Calculated effective electron mass and density of crystals of three elements

This table collects calculated effective electron mass and density for 12 crystals of three elements, obtained with PBE+D3(BJ) in VASP 6.6.1.

\begin{tabular}{lrrr}
\hline
crystal & structure & electron mass (mₑ) & density (g/cm³) \\
\hline
GaInSe2 & P-6m2 & 0.080 & 5.314 \\
In2BrN & R3m & 0.097 & 5.654 \\
Ga7InSe8 & P3m1 & 0.098 & 5.124 \\
Mg2PBr & R3m & 0.189 & 2.502 \\
Bi4Te3S3 & Cm & 0.271 & 7.461 \\
LuAlO3 & P3m1 & 0.371 & 7.146 \\
CuTeBr & Fddd & 0.389 & 5.719 \\
Cd2PbI6 & R3m & 0.448 & 5.901 \\
BeSnS2 & Cm & 0.476 & 4.047 \\
Hf3Se2S4 & P-3m1 & 0.526 & 6.767 \\
SiCO4 & Cmmm & 0.545 & 3.719 \\
AgSbBr4 & P3m1 & 2.104 & 4.901 \\
\hline
\end{tabular}

The highest density in the table belongs to Bi4Te3S3, at 7.461 g/cm³, and the lowest to Mg2PBr, at 2.502 g/cm³. Within this table, the effective electron mass cannot be read from the density.